Entries: 15 crystals of space group Cmc2_1 that contain phosphorus. Columns: density, mean nearest-neighbour distance and band gap, as calculated with r2SCAN in VASP. Only the mean atomic mass is not computed here. It is derived from the formula.

```
crystal   density (g/cm³)  mean nearest-neighbour distance (Å)  mean atomic mass (u)  band gap (eV)
WP2                 9.204                                 2.26                 81.93          0.000
MoSbP               7.670                                 2.51                 82.89          0.000
B3SbP2              4.393                                 2.00                 36.02          0.649
B3P2N               3.098                                 1.78                 18.06          0.940
BaSrCuP2            4.276                                 2.64                 70.09          0.000
In3As2P             5.281                                 2.59                 87.55          0.452
Ag5PS4              5.696                                 2.36                 69.86          1.161
MoP2                5.925                                 2.26                 52.63          0.000
Ga2InP3             4.375                                 2.39                 57.86          1.508
B3AsP2              3.810                                 1.97                 28.22          1.254
Ga3As2P             4.939                                 2.39                 65.00          1.286
BaSrZnP2            4.339                                 2.74                 70.46          0.939
MoAsP               7.053                                 2.35                 67.28          0.000
BaSrCdP2            4.614                                 2.85                 79.86          1.261
BaSrHgP2            5.658                                 2.86                 97.50          0.688
```

BaSrHgP2 has the largest mean nearest-neighbour distance (2.86 Å), B3P2N the smallest (1.78 Å). As a rule, though not without exceptions, a crystal with a higher mean atomic mass also has a larger mean nearest-neighbour distance.

WP2 and Ga2InP3 run against this: WP2 has the higher mean atomic mass (81.93 u against 57.86 u), yet its mean nearest-neighbour distance is smaller, 2.26 Å against 2.39 Å. Replacing one element by the next one down its group raises the mean nearest-neighbour distance at every step: BaSrZnP2 2.74 Å, BaSrCdP2 2.85 Å, BaSrHgP2 2.86 Å.